# The net spin moment per atom, density of states near the Fermi level and volume per atom of crystals of two elements

The table below lists the net spin moment per atom, density of states near the Fermi level and volume per atom of 11 crystals of two elements, all of which were calculated with r2SCAN in GPAW.

| crystal | net moment per atom (μB) | DOS within 0.2 eV of the Fermi level (states/eV per atom) | volume per atom (Å³) |
|---|---|---|---|
| Ag2Mo (Immm) | 0.3 | 0.7 | 16.65 |
| NiPt2 (fluorite) | 0.7 | 0.7 | 15.70 |
| FeAg (CsCl type) | 1.5 | 0.6 | 15.25 |
| RuMo (CsCl type) | 0.6 | 1.2 | 14.99 |
| MnRu (CsCl type) | 1.6 | 0.5 | 13.53 |
| CoPt (P4/mmm) | 1.2 | 0.8 | 13.43 |
| GaFe (CsCl type) | 1.1 | 1.0 | 12.85 |
| MnNi (CsCl type) | 2.4 | 0.5 | 12.55 |
| Co2Pd (CdI2 type) | 1.4 | 0.8 | 12.42 |
| MnCo (CsCl type) | 2.0 | 0.7 | 11.53 |
| FeNi (P4/mmm) | 1.8 | 0.6 | 11.24 |

The net spin moment per atom and the volume per atom appear to be inversely linked, since a larger net spin moment per atom generally comes with a smaller volume per atom in this set. FeAg does not follow this trend, however: its net spin moment per atom is larger than that of GaFe (1.5 μB against 1.1 μB), yet its volume per atom, 15.25 Å³, is larger than the 12.85 Å³ of GaFe.